# Computed volume per atom and electronic permittivity of crystals of two elements

Values of volume per atom and electronic permittivity were calculated for 13 crystals of two elements using PBE in VASP and are tabulated here.

| crystal | structure | volume per atom (Å³) | electronic relative permittivity |
|---|---|---|---|
| YF3 | ReO3 type | 20.95 | 1.958 |
| BaO2 | I4/mmm | 16.96 | 3.527 |
| CsCl | rock salt | 44.28 | 2.365 |
| SiO2 | P6_222 | 14.03 | 2.354 |
| LaF3 | ReO3 type | 25.70 | 1.984 |
| ZnF2 | fluorite | 10.94 | 2.801 |
| NaCl | NiAs type | 23.51 | 2.470 |
| ScF3 | ReO3 type | 16.85 | 2.230 |
| MgTe | rock salt | 26.63 | 8.877 |
| GaF3 | R-3c | 12.48 | 2.307 |
| Y2O3 | Pbcn | 14.30 | 4.293 |
| BeSe | P4_2/mnm | 18.23 | 5.752 |
| Ta2O5 | Cmmm | 14.15 | 5.455 |

The data give no clear connection between electronic permittivity and volume per atom. For ScF3 2.230, YF3 1.958, LaF3 1.984, where only one element changes down a group, the electronic permittivity neither rises nor falls consistently.